# Electron affinity, maximum atomic spin moment and mean nearest-neighbour distance across sheets that contain chromium

The numbers below are calculated, not measured: electron affinity, maximum atomic spin moment and mean nearest-neighbour distance for 10 sheets that contain chromium, obtained with r2SCAN in VASP 6.6.1.

| crystal | electron affinity (eV) | max. spin moment of an atom (μB) | mean nearest-neighbour distance (Å) |
|---|---|---|---|
| CrI3 | 4.7 | 3.20 | 2.7383 |
| CrGaBr6 | 4.9 | 3.02 | 2.5145 |
| CrFeBr6 | 5.9 | 3.89 | 2.5116 |
| CrBr3 | 4.9 | 3.05 | 2.5097 |
| TiCrCl6 | 5.2 | 3.02 | 2.3661 |
| CrCl3 | 4.9 | 2.91 | 2.3492 |
| CrAsS4 | 5.5 | 2.98 | 2.2131 |
| Cr2AsPS8 | 5.3 | 2.99 | 2.1550 |
| CrPS4 | 4.7 | 3.00 | 2.0994 |
| CrClO | 5.0 | 2.91 | 2.0961 |

- Looking down the columns, crystals with a larger maximum atomic spin moment usually also show a larger mean nearest-neighbour distance.
- For CrPS4 and CrCl3, the maximum atomic spin moment is 3.00 μB and 2.91 μB, and the mean nearest-neighbour distance is 2.0994 Å and 2.3492 Å. Here the crystal with the larger maximum atomic spin moment has the smaller mean nearest-neighbour distance, against the tendency.
- Among the 3 crystals that contain bromine, the mean maximum atomic spin moment is 3.32 μB. The remaining crystals give 3.00 μB.